For 18 crystals of space group Amm2, the formation energy, mean nearest-neighbour distance and density were calculated with PBEsol in the unnamed code. The values are given below. Values of mean atomic mass follow directly from the chemical formula.

```
crystal      formation energy (eV/atom)  mean atomic mass (u)  mean nearest-neighbour distance (Å)  density (g/cm³)
VW2CN2                            -0.55                    76                                2.131            13.20
ZrHf2TaO8                         -3.22                    63                                2.055             9.68
GaAl3N4                           -1.20                    26                                1.880             3.85
Zn7HgTe2Se6                       -0.53                    87                                2.473             5.89
Sr2Ni2S5O                         -1.02                    47                                2.276             4.37
Ti2CoNiSi2                        -0.87                    45                                2.389             5.89
Hf3WSi8                           -0.48                    79                                2.536             8.51
ZnCd5O6                           -1.07                    60                                2.149             6.90
Mg6CuSb                           -0.02                    41                                2.852             3.27
GdY3Cu2O8                         -2.75                    49                                2.095             6.62
IrWO5                             -1.44                    65                                1.886             8.37
SrTi2SnO6                         -2.79                    40                                1.974             5.45
CaTiO3                            -3.19                    27                                1.960             3.92
MgCuO2                            -1.61                    30                                1.989             4.62
Mo6BC3                             0.05                    62                                2.257             9.49
Au2SnSbP                           0.08                   133                                2.456             8.88
ZrHf2TiN2                         -1.36                    87                                2.153            10.01
TiVFeO5                           -2.29                    29                                1.883             4.44
```

A tendency is seen for the mean nearest-neighbour distance to be larger in crystals whose formation energy is higher. GaAl3N4 and ZrHf2TaO8 run against this. GaAl3N4 has the higher formation energy (-1.20 eV/atom against -3.22 eV/atom), but its mean nearest-neighbour distance, 1.880 Å, is smaller than the 2.055 Å of ZrHf2TaO8.